The minimum direct gaps shown below were computed for 10 crystals that contain lithium using PBE in VASP. Before these calculations, the crystal structures had been relaxed with PBEsol. The mean atomic mass simply reflects the formula of each crystal and is not a calculated result.

| crystal | structure | mean atomic mass (u) | minimum direct gap (eV) |
|---|---|---|---|
| KLiGe2 | Imm2 | 47.82 | 0.90 |
| Li2MgZnH6 | Fm-3m | 10.96 | 1.17 |
| Li2VBiO6 | R3 | 36.98 | 1.25 |
| LiCuBrCl | P3m1 | 46.46 | 1.39 |
| Li2BiPO6 | R3 | 34.98 | 1.64 |
| LiScTe2 | R3m | 76.77 | 1.84 |
| Li7BiO6 | R3 | 25.25 | 2.34 |
| NaLiTa2O6 | Pmm2 | 48.78 | 2.36 |
| Li7TaO6 | R3 | 23.25 | 4.76 |
| LiAlO2 | P4_12_12 | 16.48 | 4.80 |

Among these crystals, LiAlO2 has the largest minimum direct gap, at 4.80 eV, while KLiGe2 has the smallest, at 0.90 eV. Knowing the minimum direct gap of a crystal in this set says little about its mean atomic mass. The 6 crystals that contain oxygen have a mean minimum direct gap of 2.86 eV, compared with 1.32 eV for the rest.